This table covers 8 niobium-doped crystals. Its columns hold the distance to the site's neighbours, change in volume per atom and maximum atomic spin moment, which we obtain from PBEsol calculations in the unnamed plane-wave code.

```
crystal    crystal structure                      defect  mean distance to neighbours (Å)  change in volume (%)  max. spin moment of an atom (μB)
Zr2HfTiO8              I-42m  Nb-doped, cell of 60 atoms                            2.150                -0.393                              0.45
SiGe             zinc blende  Nb-doped, cell of 54 atoms                            2.513                 0.837                              0.60
CaF2                fluorite  Nb-doped, cell of 24 atoms                            2.302                -1.471                              0.66
Fe2MoB4                 Immm  Nb-doped, cell of 35 atoms                            2.378                 0.690                              0.74
ZrTiF6                 Fm-3m  Nb-doped, cell of 32 atoms                            2.038                -1.019                              1.17
ZnS                 wurtzite  Nb-doped, cell of 36 atoms                            2.431                 1.236                              1.50
VPt3              Cu3Au type  Nb-doped, cell of 32 atoms                            2.755                 0.922                              1.55
ZnTe             zinc blende  Nb-doped, cell of 32 atoms                            2.729                 1.400                              1.74
```

The change in volume per atom is largest for Nb-doped ZnTe and smallest for Nb-doped CaF2: 1.400 % against -1.471 %. Crystals with a larger change in volume per atom mostly have a larger distance to the site's neighbours as well. Nb-doped Zr2HfTiO8 and Nb-doped CaF2 break the tendency. The change in volume per atom is larger for Nb-doped Zr2HfTiO8 (-0.393 %, against -1.471 %), while the distance to the site's neighbours is smaller for Nb-doped Zr2HfTiO8 (2.150 Å, against 2.302 Å).